This table holds calculated Young's modulus and bulk modulus for 10 crystals of space group P-6. The method was PET-OMat-S, run in UPET 0.3.1. Bear in mind that the mean atomic mass is not a computed value. The formula fixes it. Bear in mind that some of these crystals exist only on paper. Calculations of this kind cannot show which ones can be made.

```
crystal      Young's modulus (GPa)  bulk modulus (GPa)  mean atomic mass (u)
VRu4Ge                      171.82               186.2                    88
Cr6SiSnB                    168.64               159.7                    52
Ca6Ag6As5P                   90.78                59.7                    72
Hf3Ru3BiAsP                 161.89               150.3                   128
TaV4WC6                     424.91               314.2                    53
Sc6SiSnB                    110.01                78.0                    47
Ta2VC3                      238.40               246.9                    75
Pd3Pt3SiGe2                 125.43               173.4                   120
Pd3Pt3Si2Ge                 141.82               181.9                   115
Zr6SiSnB                    148.40               116.7                    78
```

Of all the crystals here, TaV4WC6 has the highest Young's modulus: 424.91 GPa. At the other end sits Ca6Ag6As5P, with 90.78 GPa. Here Young's modulus and bulk modulus mostly rise together. A higher Young's modulus usually comes with a higher bulk modulus. Compare Cr6SiSnB and Pd3Pt3Si2Ge. Cr6SiSnB has the higher Young's modulus, 168.64 GPa against 141.82 GPa. But its bulk modulus, 159.7 GPa, is lower than the 181.9 GPa of Pd3Pt3Si2Ge. Likewise, compare Hf3Ru3BiAsP with Pd3Pt3SiGe2. With 161.89 GPa, Hf3Ru3BiAsP has the higher Young's modulus, while Pd3Pt3SiGe2 has 125.43 GPa. Still, the bulk modulus of Hf3Ru3BiAsP is lower: 150.3 GPa, whereas Pd3Pt3SiGe2 has 173.4 GPa. The mean Young's modulus is 278.38 GPa for the 3 crystals that contain vanadium, and 135.28 GPa for the rest.